For 15 crystals that contain silicon, we collect here the density of states near the Fermi level and mean nearest-neighbour distance as calculated with PW91 using Quantum ESPRESSO.

| crystal | structure | DOS within 0.2 eV of the Fermi level (states/eV per atom) | mean nearest-neighbour distance (Å) |
|---|---|---|---|
| V3Si | Pm-3n | 1.52 | 2.42 |
| TiVSi2 | Pmmm | 0.72 | 2.55 |
| Ti3VSi4 | Pmmm | 0.64 | 2.57 |
| BaSi2 | P6/mmm | 0.64 | 2.77 |
| TiSi | Cmmm | 0.60 | 2.63 |
| TiMoSi2 | Pmmm | 0.55 | 2.57 |
| VSi2 | I4/mmm | 0.42 | 2.57 |
| CoSi2 | fluorite | 0.35 | 2.32 |
| LaIrSi3 | I4mm | 0.33 | 2.55 |
| SiC | WC type | 0.29 | 2.10 |
| TaSi2 | I4/mmm | 0.28 | 2.70 |
| SrAl2Si2 | P-3m1 | 0.13 | 2.66 |
| SiC | NiAs type | 0.12 | 2.04 |
| WSi2 | I4/mmm | 0.09 | 2.61 |
| MoSi2 | I4/mmm | 0.08 | 2.61 |

No obvious connection between the mean nearest-neighbour distance and the density of states near the Fermi level emerges from these values. At one end of the range sits V3Si, with a density of states near the Fermi level of 1.52 states/eV per atom. At the other end is MoSi2, with 0.08 states/eV per atom. Splitting the table helps here: the 4 crystals that contain vanadium average 0.82 states/eV per atom in density of states near the Fermi level, the remaining ones 0.31 states/eV per atom.